# Calculated mean nearest-neighbour distance and net spin moment per atom of films with (101) faces

The mean nearest-neighbour distance and net spin moment per atom reported here for 6 films with (101) faces are calculated values. They were obtained with the unnamed plane-wave code, using PBE.

| crystal | crystal structure | film | mean nearest-neighbour distance (Å) | net moment per atom (μB) |
|---|---|---|---|---|
| Mn2Fe3Ni5(101) | – | 10 Å, Mn at the surface | 2.48 | 1.8 |
| FeNi(101) | – | 10 Å, Fe at the surface | 2.48 | 1.7 |
| Cu3SeO2(101) | – | 8 Å, Se at the surface | 1.99 | 0.0 |
| Al2Fe3Ni5(101) | – | 10 Å, Al at the surface | 2.49 | 1.0 |
| Fe3Ni5Ru2(101) | – | 10 Å, Ru at the surface | 2.51 | 1.2 |
| CrSb2(101) | I4/mcm | 4.3 Å | 2.92 | 1.3 |

When the crystals are compared by mean nearest-neighbour distance, no consistent trend in the net spin moment per atom is observed. Mn2Fe3Ni5(101) and Al2Fe3Ni5(101) have nearly the same mean nearest-neighbour distance (2.48 Å and 2.49 Å), but their net spin moments per atom differ clearly (1.8 μB and 1.0 μB). The mean nearest-neighbour distance is largest for CrSb2(101) (2.92 Å) and smallest for Cu3SeO2(101) (1.99 Å).